Survey of density of states near the Fermi level, Fermi velocity, maximum atomic spin moment and formation energy across crystals of space group P2/m

Listed below are 12 crystals of space group P2/m together with their density of states near the Fermi level, Fermi velocity, maximum atomic spin moment and formation energy, each obtained from a PBE calculation in SIESTA.

| crystal | DOS within 0.2 eV of the Fermi level (states/eV per atom) | mean Fermi velocity (×10⁵ m/s) | max. spin moment of an atom (μB) | formation energy (eV/atom) |
|---|---|---|---|---|
| Ni2PdPt | 1.59 | 2.510 | 0.9 | 0.002 |
| Ni3Pt | 1.45 | 2.697 | 0.7 | 0.048 |
| CoNi2Pt | 1.36 | 2.534 | 1.8 | -0.031 |
| FeNiPdPt | 1.12 | 2.814 | 3.2 | -0.121 |
| FeNi2Pt | 1.07 | 2.804 | 3.0 | -0.107 |
| FeNiPtIr | 1.01 | 3.398 | 3.0 | -0.066 |
| Fe2CoPd | 0.97 | 2.784 | 2.8 | 0.062 |
| CoCu2Pt | 0.96 | 2.858 | 1.7 | 0.006 |
| Fe2NiPt | 0.90 | 3.099 | 2.9 | -0.091 |
| CoCu2Ag | 0.87 | 2.896 | 1.6 | 0.305 |
| FeCoNiPt | 0.87 | 3.202 | 2.9 | -0.085 |
| MnNi2Pt | 0.84 | 3.392 | 3.6 | -0.160 |

At 3.6 μB, the maximum atomic spin moment of MnNi2Pt exceeds that of every other entry, and at 0.7 μB, the maximum atomic spin moment of Ni3Pt is below all the rest. There is a general tendency for the formation energy to be lower where the maximum atomic spin moment is larger, although the pattern is not strict. One departure from the trend involves Fe2CoPd and Ni2PdPt. The maximum atomic spin moment is 2.8 μB for Fe2CoPd and 0.9 μB for Ni2PdPt, whereas the formation energy is 0.062 eV/atom and 0.002 eV/atom respectively, so the formation energy of Fe2CoPd is higher despite its larger maximum atomic spin moment. Averaged over the 6 crystals that contain iron, the maximum atomic spin moment is 3.0 μB. For the remaining crystals the average is 1.7 μB.

Some of the crystals considered exist only on paper, and calculations of this type give no indication of whether all of them can be made.